## Table of formation energies for crystals of three elements

For 11 crystals of three elements, the formation energies were calculated with PBEsol in Quantum ESPRESSO 7.5 and are given in the table. The mean atomic mass follows from the chemical formula alone.

```
crystal      structure  mean atomic mass (u)  formation energy (eV/atom)
HfSO             P2_13                  75.5                     -2.6759
VGeO4             Cmmm                  31.3                     -2.0797
Hf3Sn3N8          Imm2                  71.7                     -0.8055
VMo3N4        P6_3/mmc                  49.4                     -0.7945
Co4Si3Ge          P2_1                  49.1                     -0.5815
Al4CuPt           R-3m                  61.1                     -0.5263
Ga4AsP3          P-4m2                  55.8                     -0.3754
LiAlGe    half-Heusler                  35.5                     -0.3032
Al2Cu2Pt           R3m                  75.2                     -0.2544
In7As2P5           R3m                  79.2                     -0.1998
SiGe2C2            R3m                  39.5                      0.6926
```

Among these crystals, the formation energy is highest for SiGe2C2 (0.6926 eV/atom) and lowest for HfSO (-2.6759 eV/atom). No clear trend links the mean atomic mass to the formation energy here. The mean atomic mass is almost equal for HfSO and Al2Cu2Pt, at 75.5 u and 75.2 u. Their formation energies differ clearly, at -2.6759 eV/atom and -0.2544 eV/atom.